The following table reports calculated entropy at 298 K and bulk modulus for 8 crystals that contain beryllium. The calculations were made with LDA, and VASP 6.6.1 was used throughout.

```
crystal,entropy at 298 K (J/(K·mol of atoms)),bulk modulus (GPa)
ZnBeSe2 (P-4m2),28.3,77.6
Be5Pd (F-43m),13.2,163.3
BeSe (zinc blende),21.3,83.7
BePd (CsCl type),23.6,206.9
ZnBe3Se4 (P-43m),24.8,80.6
Zn3BeSe4 (P-43m),31.8,73.7
Be5Pt (F-43m),13.6,184.2
Be5Co (F-43m),12.5,164.2
```

At the upper end of the range in bulk modulus stands BePd, with 206.9 GPa. At the lower end stands Zn3BeSe4, with 73.7 GPa. The bulk modulus generally decreases as the entropy at 298 K increases. Where the entropy at 298 K is higher, the bulk modulus is for the most part lower. The tendency does not hold for BePd and Be5Pd. With an entropy at 298 K of 23.6 J/(K·mol of atoms), BePd lies above Be5Pd at 13.2 J/(K·mol of atoms), yet the bulk modulus of BePd is higher, with 206.9 GPa against 163.3 GPa. A mean bulk modulus of 78.9 GPa is found for the 4 crystals that contain selenium, and one of 179.7 GPa for all other crystals in the table.